Results for crystals that contain silicon: effective electron mass, band gap and effective hole mass

The table lists the effective electron mass, band gap and effective hole mass of 13 crystals that contain silicon, which we calculate with r2SCAN+rVV10 in VASP. The crystal structures come from an earlier relaxation with r2SCAN. We add the mean atomic mass from the formula. It is not a result of the calculations.

```
crystal        structure  electron mass (mₑ)  mean atomic mass (u)  band gap (eV)  hole mass (mₑ)
ScTaSiGeO8         I-4m2                2.04                  37.9           4.27            3.21
K2CaSiO4           I-42m                0.50                  26.3           3.86            2.69
Mg2SiGeO6             Cc                0.44                  24.5           4.12            2.35
HfSi2GeO8           P3m1                0.66                  36.3           4.64            1.98
HfSiO4            I4_1md                1.41                  45.1           3.93            1.72
HfSi2Ge4SnO16         Cm                0.33                  37.5           2.88            1.45
SiGe2SnO8           Pmmm                0.28                  35.0           2.55            1.39
Si3GeO8             Pmmm                0.45                  23.7           4.86            1.26
SiO2              rutile                0.44                  20.0           6.46            1.23
ZnSiN2            Pna2_1                0.34                  30.4           3.86            1.17
ZnSiO3              Imm2                0.36                  28.3           3.22            1.05
Si2GeN4             Imma                0.32                  26.4           2.45            0.69
Si5SnC6               R3                0.38                  27.6           2.70            0.63
```

As a tendency, the table pairs a larger effective electron mass with a larger band gap. The tendency does not hold for HfSiO4 and SiO2. Although HfSiO4 has the larger effective electron mass of the two, 1.41 mₑ against 0.44 mₑ, its band gap of 3.93 eV is smaller than the 6.46 eV of SiO2. The effective electron mass is largest for ScTaSiGeO8, at 2.04 mₑ, and smallest for SiGe2SnO8, at 0.28 mₑ.